### Data on crystals that contain mercury: transverse speed of sound, volume per atom and elastic constant C12

The table below lists the transverse speed of sound, volume per atom and elastic constant C12 of 18 crystals that contain mercury, calculated with Stillinger-Weber in LAMMPS 22 Jul 2025.

| crystal | transverse speed of sound (km/s) | volume per atom (Å³) | C12 (GPa) |
|---|---|---|---|
| Cd2HgSe2S (I-4m2) | 2.146 | 26.86 | 28.97 |
| Hg5Te3Se2 (I-4m2) | 1.389 | 31.40 | 30.58 |
| ZnCd2HgSe4 (P-4m2) | 2.057 | 26.47 | 30.74 |
| Cd4HgTe4Se (R3m) | 1.789 | 32.60 | 31.21 |
| HgCdTe2 (P3m1) | 1.566 | 33.84 | 31.93 |
| Hg5Te4Se (I-4) | 1.363 | 32.51 | 33.90 |
| Hg4Te3Se (I-42m) | 1.371 | 32.23 | 36.79 |
| HgCdSe2 (P3m1) | 1.875 | 27.91 | 36.98 |
| Cd5Hg2S7 (R3m) | 2.524 | 24.92 | 38.73 |
| CdHg4S5 (I-4m2) | 1.956 | 25.07 | 40.93 |
| Hg4TeS3 (P-4m2) | 1.561 | 26.99 | 42.40 |
| CdHgS2 (P3m1) | 2.273 | 24.98 | 43.64 |
| Zn2HgSe2S (I-4m2) | 2.105 | 23.53 | 45.62 |
| ZnHg4S5 (I-4m2) | 1.750 | 23.95 | 48.00 |
| Hg5Se2S3 (R3m) | 1.658 | 26.27 | 48.18 |
| Hg6TeS5 (P3m1) | 1.629 | 26.31 | 50.60 |
| Zn5HgTeS5 (P3m1) | 1.615 | 21.95 | 61.38 |
| Zn5HgTe3S3 (P3m1) | 2.408 | 25.01 | 75.38 |

There is a tendency for the elastic constant C12 to be lower where the volume per atom is larger. For Hg5Te4Se and Cd2HgSe2S, the tendency is reversed. Although Hg5Te4Se has the larger volume per atom (32.51 Å³ against 26.86 Å³), its elastic constant C12 of 33.90 GPa is higher than that of Cd2HgSe2S, 28.97 GPa.